## Crystals of space group P2/m: formation energy and volume per atom

What follows is a table of 8 crystals of space group P2/m together with their formation energy and volume per atom. The values are not measured but calculated, using PBE as implemented in GPAW 26.7.0.

```
crystal	formation energy (eV/atom)	volume per atom (Å³)
W3MoSi8	-0.371	13.689
Si5Sn	0.085	22.629
Si5Ge	0.011	21.015
HfWMo2N4	-0.601	10.532
Na2LiSc3S6	-1.595	18.581
Si5Pb	0.195	23.172
Ti8Si7Ge	-0.514	14.814
ZrPd2PtGe2	-0.510	16.755
```

The volumes per atom range from 10.532 Å³ for HfWMo2N4 up to 23.172 Å³ for Si5Pb. The volume per atom and the formation energy tend to go together: where the volume per atom is larger, the formation energy is mostly higher as well. A departure from this tendency is seen for Na2LiSc3S6 and W3MoSi8. Of the two, Na2LiSc3S6 has the larger volume per atom, 18.581 Å³ compared with 13.689 Å³, whereas its formation energy, −1.595 eV/atom, is lower than the −0.371 eV/atom of W3MoSi8. In the series Si5Ge 21.015 Å³, Si5Sn 22.629 Å³, Si5Pb 23.172 Å³, where only one element changes as one moves down a group of the periodic table, the volume per atom rises at each step.